## Calculated elastic constant C12, transverse speed of sound and lattice parameter a of crystals of space group P4/nmm

The table below gives calculated elastic constant C12, transverse speed of sound and lattice parameter a for 8 crystals of space group P4/nmm, obtained with PET-OMat-S+D3(BJ) as implemented in UPET.

| crystal | C12 (GPa) | transverse speed of sound (km/s) | a (Å) |
|---|---|---|---|
| RbCdP | 13.1 | 1.90 | 4.488 |
| KCdP | 16.6 | 2.15 | 4.427 |
| RbMgSb | 8.8 | 1.86 | 4.839 |
| CsCdP | 13.3 | 1.76 | 4.528 |
| CaLiSb | 14.3 | 2.78 | 4.464 |
| CsMgSb | 9.3 | 1.67 | 4.896 |
| LaClO | 52.2 | 2.54 | 4.097 |
| TiBrCl | 72.4 | 2.97 | 4.523 |

Crystals with a higher elastic constant C12 generally also have a higher transverse speed of sound, although the pattern is not without exceptions. KCdP and CaLiSb go against this tendency. The elastic constant C12 of KCdP is higher (16.6 GPa compared with 14.3 GPa), but its transverse speed of sound, at 2.15 km/s, is lower than the 2.78 km/s of CaLiSb. Splitting the table, the 3 crystals that contain antimony average 10.8 GPa in elastic constant C12, and the remainder 33.5 GPa.